Maximum gap near the Fermi level and maximum atomic spin moment of point defects in crystals that contain cadmium, calculated

The table gives maximum gap near the Fermi level and maximum atomic spin moment of 8 point defects in crystals that contain cadmium. These are calculated values, obtained with r2SCANh in VASP. The input structures had already been relaxed using PBEsol.

```
crystal,crystal structure,defect,max. gap near the Fermi level (eV),max. spin moment of an atom (μB)
MgZn4CdO6,Pmm2,"Cu-doped, cell of 24 atoms",1.5,0.72
Be3CdSe3S,R3m,"Sb-doped, cell of 32 atoms",1.7,0.27
Al2CdSe4,spinel,3.12% As,1.8,0.21
CdS,wurtzite,"Cd vacancy, cell of 35 atoms",1.8,0.21
MgCdTe2,P3m1,"Mg vacancy, cell of 35 atoms",1.9,0.18
MgCdS2,P3m1,"Ag-doped, cell of 36 atoms",2.3,0.19
MgCdSeS,R3m,"H interstitial, cell of 29 atoms",2.3,0.10
MgCdSn2O6,R3,25% Al,2.9,0.13
```

MgCdSn2O6 with 25% Al has the largest maximum gap near the Fermi level in the table, at 2.9 eV. Cu-doped MgZn4CdO6 has the smallest, at 1.5 eV. The trend is negative. Crystals whose maximum atomic spin moment is larger usually show a smaller maximum gap near the Fermi level. Compare Ag-doped MgCdS2 and the Mg vacancy in MgCdTe2. Maximum atomic spin moment: 0.19 μB and 0.18 μB. Maximum gap near the Fermi level: 2.3 eV and 1.9 eV. So Ag-doped MgCdS2 has the larger maximum atomic spin moment but the larger maximum gap near the Fermi level. The 5 crystals that contain magnesium have a mean maximum gap near the Fermi level of 2.2 eV. The others average 1.8 eV.